Below are the distance to the site's neighbours, density of states near the Fermi level and change in volume per atom of 8 point defects in crystals that contain germanium. They were calculated with CP2K, using LDA.

```
crystal   crystal structure                      defect  mean distance to neighbours (Å)  DOS within 0.4 eV of the Fermi level (states/eV per atom)  change in volume (%)
GeSn                     Pm                       25% P                           2.4876                                                       0.19                  -1.8
Si2GeC                  R3m  Al-doped, cell of 28 atoms                           2.3154                                                       0.17                   0.0
Si2GeSn                P3m1                    12.5% In                           2.6310                                                       0.16                   2.8
Si3GeC2               I-4m2  As-doped, cell of 30 atoms                           2.2980                                                       0.16                   0.6
SiGe3Sn2               P3m1  As-doped, cell of 24 atoms                           2.5762                                                       0.14                   0.5
Si2Ge5C                P3m1                       5% In                           2.1494                                                       0.12                   1.3
SiGe2Sn                 R3m                     6.25% C                           2.1662                                                       0.08                  -3.6
Si8GeC7                  Pm                     7.14% B                           1.9367                                                       0.04                   1.4
```

Crystals with a larger distance to the site's neighbours mostly had a higher density of states near the Fermi level as well. Si2GeSn with 12.5% In was an exception when compared with GeSn with 25% P. Its distance to the site's neighbours was larger, 2.6310 Å against 2.4876 Å, and yet its density of states near the Fermi level was lower, 0.16 states/eV per atom against 0.19 states/eV per atom.

The comparison of As-doped SiGe3Sn2 with Al-doped Si2GeC gave another exception. As-doped SiGe3Sn2 had the larger distance to the site's neighbours, at 2.5762 Å against 2.3154 Å, and yet its density of states near the Fermi level was lower, at 0.14 states/eV per atom against 0.17 states/eV per atom. At 0.19 states/eV per atom, GeSn with 25% P showed the highest density of states near the Fermi level of the table. Si8GeC7 with 7.14% B showed the lowest density of states near the Fermi level, at 0.04 states/eV per atom.